Crystals that contain lanthanum: density and shear modulus

Using UPET 0.3.1 with PET-OMAD-S, we calculated the density and shear modulus of 11 crystals that contain lanthanum. The table summarises these values.

```
crystal               density (g/cm³)  shear modulus (GPa)
La4Se3S (Pm-3m)                  6.40                17.53
La2CdPb (Amm2)                   7.82                18.43
La3C2I (P-3m1)                   6.46                18.68
LaLu4Sc3S12 (Pm)                 5.29                24.07
La2Al2Au6SiSn (C2/m)            11.53                33.81
LaSc3As4 (Pm-3m)                 5.29                34.85
LaAuSb2 (P4/nmm)                 9.52                29.98
La4Te3S (Pm-3m)                  6.60                16.57
La2PN (R-3m)                     6.02                27.70
LaCuO2 (R-3m)                    5.41                17.41
LaYRu4Si4 (Cmmm)                 7.37                69.70
```

The shear modulus ranges from 16.57 GPa for La4Te3S up to 69.70 GPa for LaYRu4Si4. If we compare the shear modulus with the density, no consistent pattern appears for these crystals.